**A look at effective electron mass and band gap in crystals that contain magnesium**

For 10 crystals that contain magnesium, the effective electron mass and band gap listed here come from calculations with revTPSS, carried out in VASP. Before these calculations, the crystal structures had been relaxed with a different method, r2SCAN. Unlike the other columns, the mean atomic mass needs no calculation of this kind, since it comes straight from the formula.

```
crystal,structure,electron mass (mₑ),mean atomic mass (u),band gap (eV)
Mg4As2Se,P-6m2,0.14,46.58,0.8
CaMgS2,P4/mmm,0.34,32.13,2.4
Mg2Cd4Se3S3,P3m1,0.15,69.28,1.3
Mg3Al2N4,C2/c,0.26,20.32,2.9
MgZn3Si2Ge2O12,P1,0.35,30.69,3.1
Mg2ZnCdO4,R-3m,0.24,36.30,1.8
Mg2SiH2O5,Imm2,0.46,15.87,4.7
MgS,P6_3mc,0.26,28.18,3.7
MgCdC2S6,R-3,0.51,35.31,1.0
Mg5Zn3Se4S4,Cm,0.20,47.61,2.1
```

At one end of the range stands Mg2SiH2O5, whose band gap of 4.7 eV is the largest here. At the other end is Mg4As2Se, with 0.8 eV. Broadly speaking, a higher mean atomic mass goes hand in hand with a smaller band gap in this table. The trend does not always hold. Mg5Zn3Se4S4 has a higher mean atomic mass than MgCdC2S6 (47.61 u against 35.31 u), yet its band gap is larger: 2.1 eV compared with 1.0 eV. Taken as a group, the 3 crystals that contain cadmium reach an average band gap of 1.4 eV, whereas the rest average 2.8 eV.